The table below lists change in volume per atom, maximum gap near the Fermi level and distance to the site's neighbours for 7 point defects in crystals that contain lead, all calculated at the r2SCAN level with the unnamed code.

| crystal | crystal structure | defect | change in volume (%) | max. gap near the Fermi level (eV) | mean distance to neighbours (Å) |
|---|---|---|---|---|---|
| BaSn2PbO6 | Amm2 | 8.33% F | 5.2 | 1.156 | 2.2800 |
| ZrTi2Pb3O9 | Cmm2 | Ta-doped, cell of 30 atoms | 0.3 | 2.799 | 1.8600 |
| Sn2Pb4Te5Se | P3m1 | Au-doped, cell of 36 atoms | −1.0 | 0.595 | 3.1306 |
| Pb3O4 | Pbam | Sn-doped, cell of 28 atoms | −1.6 | 1.300 | 2.1095 |
| PbS | rock salt | 3.7% Ir | −1.6 | 0.591 | 2.4568 |
| SnPbTeS | R3m | Ga-doped, cell of 28 atoms | −4.0 | 0.341 | 2.7744 |
| PbO2 | Pa-3 | 25% Ge | −9.1 | 1.650 | 1.9295 |

Among these crystals, Au-doped Sn2Pb4Te5Se has the largest distance to the site's neighbours (3.1306 Å) and Ta-doped ZrTi2Pb3O9 the smallest (1.8600 Å). Crystals with a larger distance to the site's neighbours mostly have a smaller maximum gap near the Fermi level, though not in every case. Against this trend, Au-doped Sn2Pb4Te5Se has a larger distance to the site's neighbours than PbS with 3.7% Ir (3.1306 Å and 2.4568 Å), but its maximum gap near the Fermi level of 0.595 eV is larger than the 0.591 eV of PbS with 3.7% Ir. The 4 crystals that contain oxygen have a mean distance to the site's neighbours of 2.0448 Å, and the others one of 2.7873 Å.